Surface energy and work function of films with (101) faces

So what we're looking at is surface energy and work function for 6 films with (101) faces, all calculated with r2SCAN+SOC in the unnamed code.

```
crystal	crystal structure	film	surface energy (J/m²)	work function (eV)
La2BiTe(101)	I4_1/amd	11.6 Å	0.752	3.2
TaSn2(101)	I4/mcm	10.8 Å	1.060	4.4
Mg2Pt(101)	I4/mcm	10.5 Å	1.240	3.8
WGe2(101)	I4/mmm	12.3 Å	1.481	4.9
Mg2TaPt3(101)	P4/mmm	11.1 Å	1.936	4.2
Ta3WMo2(101)	P4/mmm	9.1 Å	3.373	3.8
```

The surface energy spans from 0.752 J/m² for La2BiTe(101) up to 3.373 J/m² for Ta3WMo2(101). So here the surface energy doesn't follow the work function in any obvious way. For the surface energy, the 3 crystals that contain tantalum give a mean of 2.123 J/m², and all the others a mean of 1.158 J/m².